# Calculated elastic constant C11 and shear modulus of crystals that contain nitrogen

The table lists the elastic constant C11 and shear modulus of 9 crystals that contain nitrogen, calculated with PBE+D3(BJ) in VASP.

```
crystal	structure	C11 (GPa)	shear modulus (GPa)
GaBAsN	P-6m2	379	42
Hf2BrN2Cl	R3m	183	26
InN	wurtzite	205	52
Zn2BrN	P3m1	133	16
MgSiN2	R3m	312	83
Zn2NCl	R3m	138	17
ZnSiN2	P3m1	314	94
GaN	wurtzite	333	105
ZrHfI2N2	R3m	168	27
```

At 105 GPa, the shear modulus of GaN is the highest in the set. That of Zn2BrN, 16 GPa, is the lowest. As a rule, though with exceptions, the crystals with a higher elastic constant C11 also have a higher shear modulus. GaBAsN and MgSiN2 run against this tendency: GaBAsN has the higher elastic constant C11 (379 GPa against 312 GPa), yet its shear modulus is lower (42 GPa against 83 GPa).